### Density of states near the Fermi level and mean nearest-neighbour distance results for crystals that contain silicon

For 6 crystals that contain silicon, the density of states near the Fermi level and mean nearest-neighbour distance were calculated at the PBE level in the unnamed code. The results are tabulated below. The mean atomic mass column was taken from the formula, not from the calculations.

<table>
<tr><th>crystal</th><th>structure</th><th>DOS within 0.2 eV of the Fermi level (states/eV per atom)</th><th>mean nearest-neighbour distance (Å)</th><th>mean atomic mass (u)</th></tr>
<tr><td>SmHfSi</td><td>I4/mmm</td><td>3.083</td><td>2.94</td><td>119</td></tr>
<tr><td>HfCoSi2</td><td>Pmmm</td><td>0.580</td><td>2.68</td><td>73</td></tr>
<tr><td>LaCu2Si2</td><td>I4/mmm</td><td>0.288</td><td>2.59</td><td>64</td></tr>
<tr><td>Co3PdSi3Ge</td><td>R3</td><td>0.444</td><td>2.36</td><td>55</td></tr>
<tr><td>Ta2SiC</td><td>Pmmn</td><td>0.533</td><td>2.26</td><td>100</td></tr>
<tr><td>Si3C2</td><td>Imm2</td><td>0.310</td><td>1.94</td><td>22</td></tr>
</table>

Crystals with a higher density of states near the Fermi level generally had a higher mean atomic mass as well. The trend did not hold for HfCoSi2 compared with Ta2SiC. Although HfCoSi2 had the higher density of states near the Fermi level (0.580 states/eV per atom versus 0.533 states/eV per atom), its mean atomic mass (73 u) was lower than that of Ta2SiC (100 u). The upper end of the density of states near the Fermi level range was 3.083 states/eV per atom, for SmHfSi. The lower end was 0.288 states/eV per atom, for LaCu2Si2.